The table lists the mean nearest-neighbour distance, electron affinity and minimum direct gap of 15 films that contain selenium, calculated with PBEsol in VASP 6.6.1.

```json
[
  {"crystal": "Zn3Se2O(110)", "crystal structure": "–", "film": "12 Å, O at the surface", "mean nearest-neighbour distance (Å)": 2.207, "electron affinity (eV)": 4.784, "minimum direct gap (eV)": 0.4},
  {"crystal": "InSe(001)", "crystal structure": "Pnnm", "film": "10.3 Å", "mean nearest-neighbour distance (Å)": 2.596, "electron affinity (eV)": 4.818, "minimum direct gap (eV)": 0.6},
  {"crystal": "Hg4TeSeS2(010)", "crystal structure": "Cm", "film": "8.6 Å", "mean nearest-neighbour distance (Å)": 2.540, "electron affinity (eV)": 4.620, "minimum direct gap (eV)": 0.7},
  {"crystal": "Pb3TeSe2(110)", "crystal structure": "P2/m", "film": "7.6 Å", "mean nearest-neighbour distance (Å)": 2.865, "electron affinity (eV)": 4.169, "minimum direct gap (eV)": 0.8},
  {"crystal": "Pb5TeSe4(11-20)", "crystal structure": "R-3m", "film": "8.7 Å", "mean nearest-neighbour distance (Å)": 2.876, "electron affinity (eV)": 3.821, "minimum direct gap (eV)": 1.0},
  {"crystal": "ZnIn2Se4(101)", "crystal structure": "I-42m", "film": "10.2 Å", "mean nearest-neighbour distance (Å)": 2.470, "electron affinity (eV)": 4.665, "minimum direct gap (eV)": 1.1},
  {"crystal": "Cd2TeSe(110)", "crystal structure": "–", "film": "9 Å, Se at the surface", "mean nearest-neighbour distance (Å)": 2.660, "electron affinity (eV)": 4.337, "minimum direct gap (eV)": 1.2},
  {"crystal": "Pb5TeSe2S2(11-20)", "crystal structure": "R-3m", "film": "4.3 Å", "mean nearest-neighbour distance (Å)": 2.776, "electron affinity (eV)": 3.289, "minimum direct gap (eV)": 1.5},
  {"crystal": "Cd2SeS(11-20)", "crystal structure": "R3m", "film": "6.3 Å", "mean nearest-neighbour distance (Å)": 2.507, "electron affinity (eV)": 4.143, "minimum direct gap (eV)": 1.6},
  {"crystal": "Pb5Se2S3(11-20)", "crystal structure": "R-3m", "film": "4.2 Å", "mean nearest-neighbour distance (Å)": 2.732, "electron affinity (eV)": 3.176, "minimum direct gap (eV)": 1.7},
  {"crystal": "La3B3Se2O7(010)", "crystal structure": "–", "film": "8 Å, Se at the surface", "mean nearest-neighbour distance (Å)": 1.650, "electron affinity (eV)": 3.502, "minimum direct gap (eV)": 1.7},
  {"crystal": "ZnSe(110)", "crystal structure": "zinc blende", "film": "8.1 Å", "mean nearest-neighbour distance (Å)": 2.394, "electron affinity (eV)": 3.799, "minimum direct gap (eV)": 1.9},
  {"crystal": "Zn5Se2S3(110)", "crystal structure": "–", "film": "10 Å, Se at the surface", "mean nearest-neighbour distance (Å)": 2.300, "electron affinity (eV)": 3.576, "minimum direct gap (eV)": 2.1},
  {"crystal": "MgZn3CdSe5(11-20)", "crystal structure": "R3m", "film": "4.1 Å", "mean nearest-neighbour distance (Å)": 2.403, "electron affinity (eV)": 3.489, "minimum direct gap (eV)": 2.5},
  {"crystal": "Zn2BeSeS2(11-20)", "crystal structure": "P3m1", "film": "3.7 Å", "mean nearest-neighbour distance (Å)": 2.153, "electron affinity (eV)": 3.019, "minimum direct gap (eV)": 3.2}
]
```

A larger minimum direct gap generally goes with a smaller electron affinity. Compare ZnSe(110) and Pb5TeSe2S2(11-20). The minimum direct gap is larger for ZnSe(110) (1.9 eV) than for Pb5TeSe2S2(11-20) (1.5 eV), while the electron affinity is larger for ZnSe(110) (3.799 eV) than for Pb5TeSe2S2(11-20) (3.289 eV).

Zn5Se2S3(110) and Pb5Se2S3(11-20) form a further exception. Although Zn5Se2S3(110) has a larger minimum direct gap (2.1 eV, compared with 1.7 eV for Pb5Se2S3(11-20)), its electron affinity is larger: 3.576 eV, compared with 3.176 eV. The largest electron affinity in the table belongs to InSe(001) (4.818 eV), the smallest to Zn2BeSeS2(11-20) (3.019 eV).